Band gap and mean nearest-neighbour distance for a set of crystals of space group Fm-3m that contain calcium

For 13 crystals of space group Fm-3m that contain calcium, we calculated the band gap and mean nearest-neighbour distance with PBE as implemented in VASP. Unlike the other columns, the mean atomic mass was not calculated but taken from the formula. Measured band gaps are usually larger than those obtained with PBE.

| crystal | band gap (eV) | mean nearest-neighbour distance (Å) | mean atomic mass (u) |
|---|---|---|---|
| BaCaZr2O6 | 3.23 | 2.27 | 45.59 |
| SrCaTi2O6 | 1.83 | 2.12 | 31.94 |
| Sr7Ca | 0.00 | 4.22 | 81.68 |
| Rb2CaZnBr6 | 2.58 | 2.92 | 75.58 |
| CaLaTi2O6 | 0.00 | 2.12 | 37.07 |
| Ca2SbPO6 | 1.98 | 1.99 | 32.89 |
| Ca2TiPbO6 | 1.93 | 2.15 | 43.12 |
| SrCaHf2O6 | 3.70 | 2.23 | 58.07 |
| SrCaZr2O6 | 3.30 | 2.25 | 40.61 |
| Sr2CaMoO6 | 2.05 | 2.16 | 40.73 |
| Ca2TiSiO6 | 2.41 | 1.98 | 25.21 |
| Ca2AgOsO6 | 0.00 | 2.13 | 47.42 |
| Ca6SnPbO2 | 0.00 | 2.63 | 59.84 |

- The mean nearest-neighbour distance mostly increases with the mean atomic mass, so a higher mean atomic mass usually means a larger mean nearest-neighbour distance.
- The tendency does not hold for Ca2AgOsO6 and SrCaZr2O6. Although Ca2AgOsO6 has a higher mean atomic mass, 47.42 u compared with 40.61 u, its mean nearest-neighbour distance of 2.13 Å is smaller than the 2.25 Å of SrCaZr2O6.
- The mean nearest-neighbour distance is largest for Sr7Ca and smallest for Ca2TiSiO6.